# Crystals of space group Pm-3m: bulk modulus and volume per atom

The following values of bulk modulus and volume per atom were obtained by calculation for 16 crystals of space group Pm-3m. All calculations used SevenNet-0 as implemented in SevenNet 0.13.0.

| crystal | bulk modulus (GPa) | volume per atom (Å³) |
|---|---|---|
| YGa3N4 | 202 | 11.419 |
| Hf4CN3 | 258 | 11.882 |
| Co3PbC | 154 | 11.895 |
| Mn4Co8PbSb3 | 184 | 13.698 |
| Mn4Co8Pb3Sb | 171 | 14.005 |
| Mg3GaN | 56 | 16.411 |
| TiPd3Si8 | 99 | 16.764 |
| Al4AsP3 | 113 | 16.918 |
| Sr3PbF8 | 63 | 17.050 |
| Sr3PbO4 | 74 | 17.845 |
| MgZn3Se4 | 68 | 19.855 |
| Y4PS3 | 91 | 21.627 |
| Sn4As3P | 46 | 24.021 |
| Pb4SeS3 | 48 | 27.849 |
| BaCa3O | 27 | 29.292 |
| Ca4Te3Se | 43 | 31.410 |

The data indicate that a smaller volume per atom is usually found alongside a higher bulk modulus. Y4PS3 and Mg3GaN do not follow the tendency. The bulk modulus is 91 GPa for Y4PS3 and 56 GPa for Mg3GaN, so higher for Y4PS3, while the volume per atom of Y4PS3 (21.627 Å³) is larger than that of Mg3GaN (16.411 Å³). The mean volume per atom is 26.371 Å³ among the 3 crystals that contain selenium and 17.141 Å³ among the remainder.